**Minimum direct gaps of crystals of space group Imm2, calculated values**

I calculated the minimum direct gaps of 17 crystals of space group Imm2 with TPSS in VASP. The results are in the table. The structures used here were relaxed beforehand with PBEsol. For completeness: the mean atomic mass is derived from the formula alone.

| crystal | mean atomic mass (u) | minimum direct gap (eV) |
|---|---|---|
| Hg3Pb2Te4Se | 161 | 0.75 |
| Pb5Te2Se2S | 148 | 0.31 |
| In2Se3 | 93 | 0.42 |
| Sc2GeTe3Se | 89 | 0.29 |
| AlIn2Sb2P | 89 | 0.23 |
| Mg6Zn2Te7Se | 78 | 0.76 |
| Al3BiAsP | 66 | 0.83 |
| Sr6SiGeO2 | 66 | 0.17 |
| Ga2In3P5 | 64 | 1.08 |
| Al3SbAs2 | 59 | 1.12 |
| Al2BSbAs2 | 56 | 1.45 |
| AlGa2In2P5 | 55 | 1.43 |
| Al3Ga2As3P2 | 51 | 1.47 |
| CrW2MoO12 | 44 | 0.40 |
| Al2GaAsP2 | 43 | 1.59 |
| Al3Ga2P5 | 38 | 1.73 |
| Mg2SnH2O5 | 25 | 2.62 |

In most cases, the crystal with the larger minimum direct gap has the lower mean atomic mass. Compare Hg3Pb2Te4Se with Sr6SiGeO2: minimum direct gap 0.75 eV against 0.17 eV, mean atomic mass 161 u against 66 u. The minimum direct gap of Hg3Pb2Te4Se is larger, and still its mean atomic mass is higher. The 5 crystals that contain gallium have a mean minimum direct gap of 1.46 eV. For the others the mean is 0.78 eV. Mg2SnH2O5 has the largest minimum direct gap in the table (2.62 eV). The smallest minimum direct gap belongs to Sr6SiGeO2 (0.17 eV).